The table lists work function and density of states near the Fermi level for 17 films that contain hafnium, calculated with LDA in SIESTA 5.4.2. The calculations use structures relaxed with PBE.

```
crystal         crystal structure    film  work function (eV)  DOS within 0.2 eV of the Fermi level (states/eV per atom)
MgHf2IN3(110)              P4/mmm   9.0 Å               4.802                                                       0.26
Hf3WO8(100)                  Cmmm   6.8 Å               4.683                                                       0.42
HfTiSi4(010)                 Amm2   7.2 Å               4.478                                                       0.70
HfMoN2(11-20)               P-6m2   7.4 Å               3.926                                                       0.57
HfP(001)                rock salt  10.5 Å               3.910                                                       0.58
HfTiGe2(010)                 Amm2   7.7 Å               3.869                                                       0.78
HfNbO4(010)                  Pmmn   3.6 Å               3.781                                                       0.22
HfWO4(010)                   Cmmm  10.5 Å               3.702                                                       0.69
Hf2AlNi2(100)              P4/mbm   7.0 Å               3.608                                                       0.81
ZrHf3N4(11-20)               R-3m   4.8 Å               3.449                                                       0.68
Zr2Hf3(001)                  C2/m  21.7 Å               3.312                                                       1.18
HfTiN2(001)                  Pmmn  10.5 Å               3.258                                                       0.42
HfTi2(100)                   C2/m  21.2 Å               3.140                                                       1.28
Hf4CN(010)                   Cmmm  15.2 Å               3.002                                                       0.64
ZrHf(11-20)               WC type  16.1 Å               2.849                                                       0.95
Zr2HfCN2(010)                Imm2   6.9 Å               2.834                                                       0.30
Zr2HfN3(110)               I4/mmm   4.6 Å               2.334                                                       0.41
```

The work function and the density of states near the Fermi level show no clear relation in this table. The 7 crystals that contain nitrogen have a mean density of states near the Fermi level of 0.47 states/eV per atom, the others one of 0.76 states/eV per atom.